Films with (001) faces: mean nearest-neighbour distance and band gap

For 13 films with (001) faces, I give the mean nearest-neighbour distance and band gap below. These are calculated values, obtained with r2SCAN+D3(BJ)-ATM as implemented in the unnamed code.

| crystal | crystal structure | film | mean nearest-neighbour distance (Å) | band gap (eV) |
|---|---|---|---|---|
| HfTiN2(001) | Pmmn | 5.3 Å | 2.125 | 0.00 |
| Li2TiF6(001) | P4_2/mnm | 13.6 Å | 1.885 | 5.15 |
| Mg4VO5(001) | I4/m | 8.5 Å | 2.083 | 0.44 |
| LaBiO4(001) | C2/c | 6.2 Å | 2.133 | 1.25 |
| SiGeN2O(001) | P2_1 | 9.6 Å | 1.691 | 3.17 |
| ScN(001) | rock salt | 15.8 Å | 2.209 | 0.31 |
| PdGe(001) | Pnma | 9.3 Å | 2.488 | 0.00 |
| HfN(001) | rock salt | 4.5 Å | 2.224 | 0.00 |
| BeAu(001) | P2_13 | 7.0 Å | 2.357 | 0.00 |
| SiO2(001) | P4_2/mnm | 6.7 Å | 1.696 | 3.30 |
| RuSi(001) | P2_13 | 11.8 Å | 2.391 | 0.00 |
| Cs2O(001) | Pnnm | 10.5 Å | 2.819 | 0.67 |
| ScVO4(001) | I4_1/a | 13.2 Å | 1.788 | 2.77 |

On the whole, a larger mean nearest-neighbour distance mostly comes with a smaller band gap here. Compare Cs2O(001) with HfTiN2(001): Cs2O(001) has the larger mean nearest-neighbour distance (2.819 Å versus 2.125 Å), but a band gap (0.67 eV) that is larger than that of HfTiN2(001) (0.00 eV). Cs2O(001) has the largest mean nearest-neighbour distance here (2.819 Å), while SiGeN2O(001) has the smallest (1.691 Å).